**Calculated outward shift of the neighbours and maximum shift of a host atom of point defects in crystals that contain indium**

This page gathers outward shift of the neighbours and maximum shift of a host atom for 18 point defects in crystals that contain indium. None of these numbers are measured. They come from SevenNet-0+D3(BJ) calculations run in SevenNet 0.13.0.

```
crystal     crystal structure                                                                                              defect  mean outward shift of neighbours (Å)  max. shift of a host atom (Å)
Ga4InCu3O8               Pmm2                                                          Ga vacancy (site 1 of 2), cell of 31 atoms                                   0.1                           3.16
NaSrIn3P4               P-43m                                                                        In vacancy, cell of 35 atoms                                   0.5                           1.20
In3As2P                 I-4m2                               As vacancy, −1.5% biaxial strain in the (001) plane, cell of 29 atoms                                  -0.5                           0.56
AlGaInP3                   Cm  P vacancy (next to 1 Al, 1 Ga and 2 In), +1.6% biaxial strain in the (100) plane, cell of 35 atoms                                  -0.3                           0.47
AlGaInAs3                Imm2                                                                        Ga vacancy, cell of 29 atoms                                  -0.3                           0.32
Al2GaInN4                  Cm                                                          Ga vacancy (site 1 of 2), cell of 31 atoms                                   0.2                           0.29
Ga3InSe2S2               P3m1                                                          Se vacancy (site 2 of 2), cell of 31 atoms                                  -0.3                           0.26
In2AsP                     Pm                                                    P-on-In antisite (site 6 of 6), cell of 24 atoms                                  -0.2                           0.24
LiInTe2                  P3m1                                                                 In-on-Li antisite, cell of 36 atoms                                   0.2                           0.24
InSbTe2Se                 R3m                                                                 Te-on-In antisite, cell of 35 atoms                                   0.1                           0.23
AlIn2SbAs2               P3m1                                                                 As-on-Sb antisite, cell of 24 atoms                                  -0.1                           0.21
GaInS3                    R32                                                                 In-on-Ga antisite, cell of 30 atoms                                   0.1                           0.16
GaInN2                 Pmc2_1                                                                        Ga vacancy, cell of 31 atoms                                   0.1                           0.16
GaIn3Se2S2               P3m1                                                           S vacancy (site 1 of 2), cell of 31 atoms                                  -0.1                           0.15
Sc7InN8                  Cmmm                                                           N vacancy (site 4 of 4), cell of 31 atoms                                   0.1                           0.13
ZnIn2S4                spinel                                                                 In-on-Zn antisite, cell of 28 atoms                                   0.1                           0.12
InGaZnO4                  R3m                                                                 Zn-on-Ga antisite, cell of 28 atoms                                   0.1                           0.11
ScInO3               P6_3/mmc                                                                        Sc vacancy, cell of 29 atoms                                   0.0                           0.09
```

The largest maximum shift of a host atom in the table belongs to the Ga vacancy in Ga4InCu3O8 (3.16 Å). The smallest maximum shift of a host atom belongs to the Sc vacancy in ScInO3 (0.09 Å). Sorting by outward shift of the neighbours does not bring any clear order into maximum shift of a host atom for this set. Taking only the 3 crystals that contain oxygen, the mean maximum shift of a host atom comes to 1.12 Å. The rest of the table gives 0.32 Å.